Crystals that contain gold: computed Young's modulus and longitudinal speed of sound

Collected here are the Young's modulus and longitudinal speed of sound of 11 crystals that contain gold, as obtained from PET-MAD-S 1.6 calculations in UPET 0.3.1.

| crystal | structure | Young's modulus (GPa) | longitudinal speed of sound (km/s) |
|---|---|---|---|
| In3Au7Sn2Bi3 | P3m1 | 9.89 | 2.4 |
| Au2S | Pn-3m | 15.80 | 2.8 |
| RbK2Au3Sb2 | R3m | 21.16 | 2.3 |
| K6Au2Si3Ge5 | Pm | 30.48 | 3.2 |
| Na2AuSn | F-43m | 49.98 | 3.1 |
| AuSn2Bi | P-3m1 | 50.00 | 3.0 |
| ZnGaAuSe3 | Cm | 53.27 | 3.5 |
| CuAu2Sn3 | C2/m | 67.77 | 3.3 |
| Ca2AuN | R3m | 81.03 | 4.2 |
| Au4PbP10 | R3m | 100.30 | 4.3 |
| LiCuAu | Imma | 102.66 | 3.8 |

The longitudinal speed of sound spans from 2.3 km/s for RbK2Au3Sb2 up to 4.3 km/s for Au4PbP10. A tendency can be seen for the longitudinal speed of sound to be higher in crystals whose Young's modulus is higher. Against this trend, AuSn2Bi has a higher Young's modulus than K6Au2Si3Ge5 (50.00 GPa and 30.48 GPa), but a longitudinal speed of sound that is lower, 3.0 km/s as opposed to 3.2 km/s.